Calculated here with MACE-MPA-0+D3(BJ) in MACE 0.3.16: energy above the bulk and mean nearest-neighbour distance of 10 sheets that contain magnesium, one row per crystal.

```
crystal           form  energy above the bulk (J/m²)  mean nearest-neighbour distance (Å)
MgSn5O6   single layer                         0.597                                2.131
MgSn3O4   single layer                         0.558                                2.103
MgPbO2        4 layers                         0.436                                2.098
MgIn2Se4      2 layers                         0.280                                2.585
Mg2ZnCl6  single layer                         0.231                                2.495
MgI2          4 layers                         0.218                                2.920
MgCdCl4       2 layers                         0.218                                2.544
MgCl2         4 layers                         0.205                                2.506
Mg4I5Br3      2 layers                         0.204                                2.789
CaMg2I6   single layer                         0.191                                2.953
```

The highest energy above the bulk in the table belongs to MgSn5O6 (0.597 J/m²), the lowest energy above the bulk to CaMg2I6 (0.191 J/m²). On the whole, mean nearest-neighbour distance and energy above the bulk move in opposite directions. Where the mean nearest-neighbour distance is larger, the energy above the bulk is mostly lower. An exception is MgSn5O6 against MgPbO2. Its mean nearest-neighbour distance is larger (2.131 Å against 2.098 Å), yet its energy above the bulk is higher (0.597 J/m² against 0.436 J/m²). Among the 3 crystals that contain oxygen, the mean energy above the bulk comes to 0.530 J/m², while the others have a mean of 0.221 J/m².